The mean nearest-neighbour distance, density and band gap of crystals that contain magnesium

This table gives the mean nearest-neighbour distance, density and band gap for 8 crystals that contain magnesium. The values come from calculations with r2SCANh, done in VASP. Unlike the other columns, the mean atomic mass comes from the formula alone.

| crystal | structure | mean nearest-neighbour distance (Å) | density (g/cm³) | band gap (eV) | mean atomic mass (u) |
|---|---|---|---|---|---|
| Mg3HgTe4 | P-43m | 2.796 | 4.80 | 2.04 | 98 |
| Mg3CdTe4 | P-43m | 2.797 | 4.26 | 2.90 | 87 |
| Mg3ZnTe4 | P-43m | 2.717 | 4.17 | 2.93 | 81 |
| Mg3BeTe4 | P-43m | 2.606 | 4.03 | 3.45 | 74 |
| MgWN2 | P6_3/mmc | 2.127 | 10.18 | 1.67 | 59 |
| Mg4Se3S | P-43m | 2.504 | 3.02 | 3.96 | 46 |
| MgMoN2 | P6_3/mmc | 2.120 | 6.44 | 1.33 | 37 |
| Mg2NbAlO6 | Fm-3m | 2.009 | 4.10 | 3.23 | 26 |

Crystals with a larger band gap mostly have a lower density. There are exceptions. The tendency fails for MgWN2 and MgMoN2. Of the two, MgWN2 has the larger band gap, with 1.67 eV against 1.33 eV. But the density of MgWN2 is higher: 10.18 g/cm³ against 6.44 g/cm³.